## Calculated change in volume per atom, distance to the site's neighbours and substitution energy of aluminium-doped crystals

Calculated with PBEsol in VASP 6.6.1, the change in volume per atom, distance to the site's neighbours and substitution energy of 10 aluminium-doped crystals are collected in the table below.

| crystal | crystal structure | defect | change in volume (%) | mean distance to neighbours (Å) | substitution energy (eV) |
|---|---|---|---|---|---|
| Pd | fcc | Al-doped, cell of 27 atoms | −0.315 | 2.71 | −2.959 |
| ScTaFe2 | Heusler | Al-doped, cell of 32 atoms | 1.508 | 2.70 | 0.601 |
| InSb | zinc blende | Al-doped, cell of 32 atoms | −1.038 | 2.70 | −0.023 |
| GaAgTe2 | I-42d | Al-doped, cell of 32 atoms | 0.044 | 2.63 | −0.269 |
| Ru4SiGe3 | R3 | Al-doped, cell of 32 atoms | 0.265 | 2.51 | 0.162 |
| Si | R-3 | Al-doped, cell of 32 atoms | 0.334 | 2.47 | 0.616 |
| Ga4AsN3 | P-43m | Al-doped, cell of 32 atoms | −0.378 | 2.03 | −1.258 |
| Si3Ge3N8 | R-3m | Al-doped, cell of 28 atoms | 1.147 | 1.99 | 1.062 |
| PbO2 | P4_2/mnm | Al-doped, cell of 24 atoms | −4.507 | 1.96 | −3.212 |
| Ge2SiN4 | P2_1/m | Al-doped, cell of 28 atoms | 0.270 | 1.84 | −1.013 |

The substitution energy and the change in volume per atom tend to rise together: crystals with a higher substitution energy mostly show a larger change in volume per atom. Compare Al-doped InSb and Al-doped Pd. Although the substitution energy of Al-doped InSb is higher (−0.023 eV against −2.959 eV), its change in volume per atom (−1.038 %) is smaller than the −0.315 % of Al-doped Pd.

The 4 crystals that contain silicon have a mean substitution energy of 0.207 eV, the others one of −1.187 eV. At 1.062 eV, the substitution energy of Al-doped Si3Ge3N8 is the highest in the set. That of Al-doped PbO2, −3.212 eV, is the lowest. Defect energies here refer to neutral defects, with atoms exchanged with the pure elements.